We calculate the minimum direct gap and formation energy of 9 crystals that contain indium with r2SCAN, using VASP 6.6.1, and collect the values in the table below. The formula alone fixes the mean atomic mass, so this column is not a calculated result.

```
crystal,minimum direct gap (eV),formation energy (eV/atom),mean atomic mass (u)
KInAg2F6 (Fm-3m),3.18,-2.00,48.36
Y2ScIn3N6 (C2),1.80,-1.00,54.27
Al2InSbP2 (Cm),1.39,-0.45,58.75
ScGa2InN4 (P2/m),1.37,-0.59,44.41
Al2InP2N (Imm2),1.33,-0.69,40.79
Al2InSb3 (Imm2),1.27,-0.25,89.01
Al3InSe6 (Cm),1.15,-0.86,66.96
AlGa2InAs4 (R3m),0.39,-0.46,72.62
AlIn5Sb6 (Cm),0.31,-0.24,110.97
```

Where the mean atomic mass is higher, the formation energy is mostly higher too. KInAg2F6 departs from this tendency: its mean atomic mass is higher than that of Al2InP2N (48.36 u against 40.79 u), yet its formation energy is lower (-2.00 eV/atom against -0.69 eV/atom).